## Crystals of space group Fm-3m that contain fluorine, calculated minimum direct gaps

Using GPAW 26.7.0 with HSE06@PBE, we computed the minimum direct gaps of 13 crystals of space group Fm-3m that contain fluorine. The table gives the values. The structures used here had been relaxed beforehand with r2SCAN. The mean atomic mass in the table was taken from the formula, not calculated.

\begin{tabular}{lrr}
\hline
crystal & minimum direct gap (eV) & mean atomic mass (u) \\
\hline
RbKMg2F6 & 9.59 & 28.7 \\
K2GeF6 & 8.72 & 29.4 \\
RbKCa2F6 & 8.57 & 31.9 \\
K3InF6 & 7.64 & 34.6 \\
Cs2NaAlF6 & 9.33 & 43.0 \\
Cs2SiF6 & 9.41 & 45.3 \\
Cs2GeF6 & 8.69 & 50.3 \\
In2SnF6 & 4.10 & 51.4 \\
Cs2PdF6 & 4.59 & 54.0 \\
Cs2SnF6 & 8.21 & 55.4 \\
Cs2PbF6 & 5.80 & 65.2 \\
BiF3 & 6.10 & 66.5 \\
Tl2SnF6 & 5.57 & 71.3 \\
\hline
\end{tabular}

Crystals with a larger minimum direct gap mostly had a lower mean atomic mass, though not in every case. BiF3 and In2SnF6 went against the tendency. The minimum direct gap was larger for BiF3 (6.10 eV) than for In2SnF6 (4.10 eV), while the mean atomic mass of BiF3 (66.5 u) was higher than that of In2SnF6 (51.4 u). The minimum direct gap was largest for RbKMg2F6 (9.59 eV) and smallest for In2SnF6 (4.10 eV). It was not shown by these calculations that all the crystals can be made. Some of them are only on paper.